**Shear modulus and volume per atom of crystals that contain selenium**

UPET calculations with PET-MAD-S 1.6 gave the shear modulus and volume per atom of the 19 crystals that contain selenium set out in the table.

```
crystal	shear modulus (GPa)	volume per atom (Å³)
Ti8SeC2S (C222)	51.7	15.79
HgCdSe2 (R3m)	13.9	29.32
Zn6Te3Se2S (P31m)	26.4	25.05
Zn4TeSeS2 (Pm)	29.1	22.49
La2SeNF (C2/m)	28.5	22.18
Cd4HgTe4Se (P1)	12.9	33.97
TlBiTeSe (R3m)	15.8	32.96
InCuSeS (Pm)	22.9	22.80
Zn4In2CuAgSe8 (Amm2)	22.2	24.43
Cd4TeSeS2 (P-4m2)	16.0	28.48
Ge4Te3Se (Cm)	22.6	26.97
Cu2HgSiSe2S2 (Fmm2)	26.1	20.87
MgCdHg2Se4 (Pmm2)	14.0	28.64
GeSn2Te2Se (P-3m1)	26.0	28.80
InCuSe2 (R3m)	19.6	24.45
Pb8Te7Se (C2/m)	20.2	34.44
CsNa3Se6 (Cm)	10.2	28.83
Pb4TeSeS2 (C2/m)	23.6	29.44
WMoSe6 (P4/mmm)	25.0	29.29
```

The highest shear modulus in the table belongs to Ti8SeC2S (51.7 GPa), and the lowest to CsNa3Se6 (10.2 GPa). On the whole, crystals with a higher shear modulus have a smaller volume per atom. The tendency is not without exceptions. It does not hold for Pb8Te7Se against CsNa3Se6: shear modulus 20.2 GPa against 10.2 GPa, but volume per atom 34.44 Å³ against 28.83 Å³, so the volume per atom of Pb8Te7Se is larger. Likewise for Pb4TeSeS2 and Cd4TeSeS2, where Pb4TeSeS2 has the higher shear modulus of the two at 23.6 GPa (against 16.0 GPa for Cd4TeSeS2) but a volume per atom of 29.44 Å³, which is larger than the 28.48 Å³ found for Cd4TeSeS2. Although the shear modulus of Cu2HgSiSe2S2 (26.1 GPa) is close to that of GeSn2Te2Se (26.0 GPa), the volume per atom is quite different, 20.87 Å³ for Cu2HgSiSe2S2 and 28.80 Å³ for GeSn2Te2Se.